This table lists the electron affinity and band gap of 9 films with (100) faces that contain sulfur, calculated with PBE in SIESTA. All calculations start from structures previously relaxed with PBEsol.

| crystal | crystal structure | film | electron affinity (eV) | band gap (eV) |
|---|---|---|---|---|
| RbLiS(100) | P4/nmm | 13.1 Å | 1.01 | 2.5 |
| Sr2MgB2S6(100) | C2/m | 14.5 Å | 2.55 | 1.5 |
| Zn2SeS(100) | Pmn2_1 | 7.8 Å | 3.25 | 2.8 |
| Si5S2O8(100) | – | 10 Å, S at the surface | 3.62 | 0.7 |
| ZnCd2S3(100) | C2 | 6.0 Å | 3.68 | 2.3 |
| MgHg2Te2S(100) | Imm2 | 4.5 Å | 3.72 | 1.4 |
| Zn5Te2S3(100) | C2 | 8.9 Å | 3.77 | 1.4 |
| Cd5TeSe2S2(100) | I-4m2 | 6.5 Å | 3.92 | 1.4 |
| GaInS2(100) | Pmn2_1 | 5.7 Å | 4.76 | 0.7 |

Values of the electron affinity lie between 1.01 eV, for RbLiS(100), and 4.76 eV, for GaInS2(100). Across the table, the electron affinity mostly falls as the band gap rises, though not in every case. The tendency does not hold for Zn5Te2S3(100) and Si5S2O8(100). Although the band gap of Zn5Te2S3(100) is larger (1.4 eV compared with 0.7 eV), its electron affinity, 3.77 eV, is larger than that of Si5S2O8(100), 3.62 eV.